The table lists the calculated effective hole mass, band gap and effective electron mass of 12 crystals that contain selenium, obtained with r2SCAN+D3(BJ) in VASP 6.6.1. All crystal structures were relaxed beforehand with r2SCAN.

| crystal | hole mass (mₑ) | band gap (eV) | electron mass (mₑ) |
|---|---|---|---|
| Cd5Te4Se (I-4) | 0.21 | 1.093 | 0.1 |
| Cd5Te2SeS2 (R3m) | 0.23 | 0.435 | 0.1 |
| Cd3HgSe2S2 (Pmm2) | 0.24 | 0.716 | 0.1 |
| ZnCu2SnSeS3 (C2) | 0.25 | 0.404 | 0.1 |
| Cd4TeSe2S (Pmm2) | 0.26 | 0.825 | 0.1 |
| Zn3HgSe2S2 (Pmm2) | 0.29 | 1.131 | 0.1 |
| Zn2Cd2SeS3 (R3m) | 0.44 | 0.967 | 0.2 |
| Zn5PbSe6 (P3m1) | 0.45 | 0.736 | 0.8 |
| LuAgSeS (I4_1md) | 0.52 | 1.233 | 0.2 |
| Ge4Se7S (C2) | 0.54 | 2.057 | 1.2 |
| RbBSe3 (P2_1/c) | 1.20 | 1.883 | 1.0 |
| Si3SnSe7S (P1) | 1.20 | 2.272 | 1.3 |

The band gap is largest for Si3SnSe7S (2.272 eV) and smallest for ZnCu2SnSeS3 (0.404 eV). A larger effective hole mass mostly goes with a larger band gap. ZnCu2SnSeS3 runs against this tendency: its effective hole mass is larger than that of Cd5Te4Se (0.25 mₑ vs. 0.21 mₑ), but its band gap is smaller (0.404 eV vs. 1.093 eV). For the 5 crystals that contain cadmium, the mean band gap is 0.807 eV, compared with 1.388 eV for the rest.